**Change in volume per atom and distance to the site's neighbours for a set of point defects in crystals that contain germanium**

The change in volume per atom and distance to the site's neighbours in the following table were computed in the unnamed code with PBE, for 9 point defects in crystals that contain germanium.

<table>
<tr><th>crystal</th><th>crystal structure</th><th>defect</th><th>change in volume (%)</th><th>mean distance to neighbours (Å)</th></tr>
<tr><td>GeSn</td><td>Imm2</td><td>10% In</td><td>-0.3</td><td>2.7466</td></tr>
<tr><td>SiGe3</td><td>R3m</td><td>Sb-doped, cell of 64 atoms</td><td>1.4</td><td>2.6593</td></tr>
<tr><td>SiGe11</td><td>P3m1</td><td>Tl-doped, cell of 48 atoms</td><td>1.5</td><td>2.6462</td></tr>
<tr><td>LaIrGe3</td><td>I4mm</td><td>16.7% Ga</td><td>-0.1</td><td>2.6212</td></tr>
<tr><td>Si2Ge2Sn</td><td>R3m</td><td>P-doped, cell of 30 atoms</td><td>0.3</td><td>2.5587</td></tr>
<tr><td>Ge</td><td>diamond</td><td>1.85% P</td><td>0.4</td><td>2.4716</td></tr>
<tr><td>SiGe</td><td>P3m1</td><td>B-doped, cell of 24 atoms</td><td>-3.6</td><td>2.1391</td></tr>
<tr><td>Si8Ge3Sn</td><td>Cm</td><td>B-doped, cell of 24 atoms</td><td>-3.7</td><td>2.1243</td></tr>
<tr><td>TaSi3Ge2C2</td><td>Pm</td><td>12.5% B</td><td>2.7</td><td>1.9823</td></tr>
</table>

I don't see a clear connection between the change in volume per atom and the distance to the site's neighbours in these results. The distance to the site's neighbours ranges from 1.9823 Å for TaSi3Ge2C2 with 12.5% B to 2.7466 Å for GeSn with 10% In.